## Density and volume per atom of crystals that contain aluminium

The table below lists density and volume per atom for 12 crystals that contain aluminium, calculated with PBE in VASP 6.6.1. The mean atomic mass column is derived from the formula and was not calculated.

<table>
<tr><th>crystal</th><th>structure</th><th>mean atomic mass (u)</th><th>density (g/cm³)</th><th>volume per atom (Å³)</th></tr>
<tr><td>K2AlRu4</td><td>P4mm</td><td>73</td><td>5.34</td><td>22.64</td></tr>
<tr><td>Al2Rh</td><td>P4/mmm</td><td>52</td><td>5.11</td><td>16.98</td></tr>
<tr><td>Al3Pd</td><td>Cmc2_1</td><td>47</td><td>4.71</td><td>16.52</td></tr>
<tr><td>YAl2N3</td><td>P4/mmm</td><td>31</td><td>4.17</td><td>12.26</td></tr>
<tr><td>Al2BAs3</td><td>P3m1</td><td>48</td><td>3.93</td><td>20.39</td></tr>
<tr><td>Al4GaRu2</td><td>Cmmm</td><td>54</td><td>3.86</td><td>23.34</td></tr>
<tr><td>AlN</td><td>Cc</td><td>20</td><td>3.48</td><td>9.77</td></tr>
<tr><td>Al3S4I</td><td>R-3m</td><td>42</td><td>3.21</td><td>21.70</td></tr>
<tr><td>ScAl3N3</td><td>Cm</td><td>24</td><td>3.00</td><td>13.27</td></tr>
<tr><td>NaAl2O3</td><td>I4/mmm</td><td>21</td><td>2.97</td><td>11.64</td></tr>
<tr><td>Mg2Al</td><td>P6_3/mmc</td><td>25</td><td>2.04</td><td>20.51</td></tr>
<tr><td>AlC3</td><td>ReO3 type</td><td>16</td><td>1.72</td><td>15.20</td></tr>
</table>

At the top of the volume per atom range is Al4GaRu2 with 23.34 Å³. At the bottom is AlN with 9.77 Å³. In most pairs of crystals, the one with the larger volume per atom also has the higher mean atomic mass. The tendency does not hold for Al3S4I and Al2Rh. With volume per atom values of 21.70 Å³ and 16.98 Å³, the mean atomic mass of Al3S4I is lower: 42 u against 52 u. Mean volume per atom is 11.77 Å³ for the 3 crystals that contain nitrogen and 18.77 Å³ for the rest.